MACE calculations with MACE-MPA-0 give the shear modulus and minimum optical phonon frequency of the 9 crystals of space group Cm listed here.

```json
[
  {"crystal": "InAgHg2Se4", "shear modulus (GPa)": 11.41, "min. optical phonon at Γ (cm⁻¹)": 18.2},
  {"crystal": "AlIn2TlSbAs3", "shear modulus (GPa)": 19.05, "min. optical phonon at Γ (cm⁻¹)": 30.1},
  {"crystal": "ScBSb2", "shear modulus (GPa)": 21.52, "min. optical phonon at Γ (cm⁻¹)": 40.9},
  {"crystal": "CoNiSnS4", "shear modulus (GPa)": 22.41, "min. optical phonon at Γ (cm⁻¹)": 69.3},
  {"crystal": "In2Ni3Au2", "shear modulus (GPa)": 22.66, "min. optical phonon at Γ (cm⁻¹)": 54.9},
  {"crystal": "FePd3B4", "shear modulus (GPa)": 48.91, "min. optical phonon at Γ (cm⁻¹)": 38.4},
  {"crystal": "Fe2Ni2Pt", "shear modulus (GPa)": 67.67, "min. optical phonon at Γ (cm⁻¹)": 103.5},
  {"crystal": "Co5Ru3Si8", "shear modulus (GPa)": 93.69, "min. optical phonon at Γ (cm⁻¹)": 103.7},
  {"crystal": "TaW2N3", "shear modulus (GPa)": 157.78, "min. optical phonon at Γ (cm⁻¹)": 112.6}
]
```

The shear modulus ranges from 11.41 GPa for InAgHg2Se4 to 157.78 GPa for TaW2N3. Where the minimum optical phonon frequency is higher, the shear modulus is usually higher too. Counter to this, the shear modulus of CoNiSnS4 (22.41 GPa) is lower than that of FePd3B4 (48.91 GPa), although CoNiSnS4 has the higher minimum optical phonon frequency (69.3 cm⁻¹ against 38.4 cm⁻¹). Averaged over the 3 crystals that contain indium, the shear modulus is 17.71 GPa. The remaining crystals average 68.66 GPa.

Calculations of this kind cannot confirm that every crystal here can be made. Some exist only on paper.